**Young's modulus, lattice parameter a and elastic constant C44 for a set of crystals of space group Pm-3**

The Young's modulus, lattice parameter a and elastic constant C44 of 13 crystals of space group Pm-3 are given in the table below. None of these values is measured: each was calculated with PET-OMat-S in UPET.

| crystal | Young's modulus (GPa) | a (Å) | C44 (GPa) |
|---|---|---|---|
| CoNiMo6 | 242.9 | 4.8765 | 72.3 |
| V6PtSi | 235.6 | 4.7532 | 69.8 |
| Ta6GaPb | 102.8 | 5.2878 | 29.1 |
| Zr6AlSn | 105.6 | 5.5878 | 33.1 |
| CoPtW6 | 259.9 | 4.9875 | 65.5 |
| Mn6FePd | 162.3 | 4.5305 | 41.8 |
| Ta6AlNi | 210.2 | 5.1434 | 58.2 |
| AlGaMo6 | 256.4 | 4.9600 | 88.2 |
| CoAgMo6 | 172.0 | 4.9657 | 46.9 |
| Hf6AlSn | 121.2 | 5.5381 | 36.2 |
| Cr6GaPb | 176.2 | 4.7421 | 56.1 |
| AgPtW6 | 142.4 | 5.0579 | 15.3 |
| Mn6FeCu | 210.2 | 4.4686 | 68.3 |

Broadly speaking, the elastic constant C44 and the Young's modulus rise together, though there are some exceptions. One exception concerns CoNiMo6 and CoPtW6. The elastic constant C44 is higher for CoNiMo6 (72.3 GPa) than for CoPtW6 (65.5 GPa), while the Young's modulus of CoNiMo6, at 242.9 GPa, is lower than that of CoPtW6, at 259.9 GPa. Averaged over the 3 crystals that contain cobalt, the Young's modulus is 224.9 GPa, compared with 172.3 GPa for the rest. CoPtW6 comes out with the highest Young's modulus in the table, 259.9 GPa, whilst Ta6GaPb has the lowest Young's modulus, 102.8 GPa.